### Density, effective electron mass and effective hole mass across a set of crystals that contain aluminium

None of the values in this table are measured. The density, effective electron mass and effective hole mass of these 10 crystals that contain aluminium come from PBEsol calculations carried out in VASP.

| crystal | density (g/cm³) | electron mass (mₑ) | hole mass (mₑ) |
|---|---|---|---|
| ScAl2BiO6 (R3) | 6.462 | 0.587 | 1.51 |
| Zn2Al2O5 (P6_3/mmc) | 4.774 | 0.298 | 1.13 |
| YbLuAl2O6 (P-3m1) | 7.423 | 0.374 | 1.09 |
| AlBi3O6 (Imm2) | 8.705 | 0.751 | 0.86 |
| ZnAlGaS4 (I-4) | 3.381 | 0.254 | 0.50 |
| Sc4Al3N7 (R-3m) | 4.271 | 0.322 | 0.44 |
| Al6Sb3AsP2 (Pmm2) | 3.678 | 0.253 | 0.24 |
| Al2InSbP2 (I-4m2) | 3.934 | 0.190 | 0.21 |
| AlGa5As2P4 (Cm) | 4.288 | 0.121 | 0.19 |
| AlIn4SbAs2P2 (C2) | 5.057 | 0.032 | 0.07 |

- If we sort the table by effective hole mass, ScAl2BiO6 comes out on top with 1.51 mₑ and AlIn4SbAs2P2 at the bottom with 0.07 mₑ.
- As a rule, the crystals with a larger effective electron mass also have a larger effective hole mass, though the rule is not strict.
- AlBi3O6 and Zn2Al2O5 run against this: AlBi3O6 has the larger effective electron mass (0.751 mₑ against 0.298 mₑ), yet its effective hole mass is smaller (0.86 mₑ against 1.13 mₑ).
- If we split the table, the 4 crystals that contain oxygen average 1.15 mₑ in effective hole mass, and the rest average 0.28 mₑ.